# Elastic constant C12, minimum optical phonon frequency, lattice parameter c and elastic constant C13 of crystals of space group I4/m that contain nitrogen

Listed here are 10 crystals of space group I4/m that contain nitrogen together with their elastic constant C12, minimum optical phonon frequency, lattice parameter c and elastic constant C13, each obtained from a MACE-MPA-0 calculation in MACE 0.3.16.

```
crystal  C12 (GPa)  min. optical phonon at Γ (cm⁻¹)  c (Å)  C13 (GPa)
Ti5CN4      141.55                            204.1  4.246        122
ZrW4N5      387.24                            -54.8  4.344        232
Sc4AlN5     121.80                            102.2  4.458        123
Hf4CrN5     167.01                             89.8  4.494        144
ScHf4N5     170.64                            103.8  4.524        153
Hf5CN4      175.06                            110.5  4.540        168
Sc4InN5      94.61                            163.1  4.548        101
Zr4HfN5     162.58                            106.8  4.595        138
Zr5CN4      136.56                            144.2  4.616        123
YSc4N5       79.14                            195.0  4.617         88
```

Taken as a whole, the table shows a tendency for the elastic constant C13 to be higher in crystals whose elastic constant C12 is higher. Not every pair follows the pattern. For Ti5CN4 and Sc4AlN5, the elastic constants C12 are 141.55 GPa and 121.80 GPa, so Ti5CN4 has the higher elastic constant C12, yet the elastic constants C13 are 122 GPa and 123 GPa, and the elastic constant C13 of Ti5CN4 is the lower one. ZrW4N5 shows the highest elastic constant C12 in the table (387.24 GPa), while the lowest belongs to YSc4N5 (79.14 GPa).

Negative entries in the phonon table are used to denote imaginary frequencies. Where such a frequency appears, the structure is not stable as given.